### Films with (111) faces: surface energy, density of states near the Fermi level, mean nearest-neighbour distance and work function

For 12 films with (111) faces we calculated the surface energy, density of states near the Fermi level, mean nearest-neighbour distance and work function with PBE in Quantum ESPRESSO. The values are set out in the following table.

```
crystal     crystal structure    film  surface energy (J/m²)  DOS within 0.2 eV of the Fermi level (states/eV per atom)  mean nearest-neighbour distance (Å)  work function (eV)
Ni(111)                   fcc   4.1 Å                   1.92                                                        2.0                                2.444               5.031
FeNi3(111)         Cu3Au type   8.2 Å                   2.02                                                        0.8                                2.453               5.009
Co3W(111)          Cu3Au type   6.2 Å                   2.71                                                        1.2                                2.497               5.130
Cu(111)                   fcc  10.5 Å                   1.33                                                        0.3                                2.557               4.830
Mo(111)                   bcc  10.0 Å                   3.03                                                        0.8                                2.586               4.014
HfRh3(111)         Cu3Au type   4.5 Å                   2.10                                                        1.2                                2.655               4.552
NiPt3(111)         Cu3Au type   4.5 Å                   1.63                                                        1.9                                2.664               5.455
In2Pt(111)       antifluorite  14.9 Å                   0.69                                                        0.4                                2.792               4.081
Pt(111)                   fcc   6.9 Å                   1.56                                                        2.3                                2.805               5.806
Ti(111)                   fcc  19.0 Å                   1.84                                                        1.8                                2.839               4.473
Al(111)                   fcc  14.0 Å                   0.82                                                        0.5                                2.853               4.011
LaIn3(111)         Cu3Au type  13.9 Å                   0.68                                                        0.6                                3.313               3.555
```

For density of states near the Fermi level, the extremes are Pt(111) at 2.3 states/eV per atom and Cu(111) at 0.3 states/eV per atom, the former being the highest and the latter the lowest in the table. There is a general tendency for the work function to be larger where the density of states near the Fermi level is higher. Compare Mo(111) with Cu(111): density of states near the Fermi level 0.8 states/eV per atom against 0.3 states/eV per atom, work function 4.014 eV against 4.830 eV. Here the higher density of states near the Fermi level comes with a smaller work function, contrary to the tendency.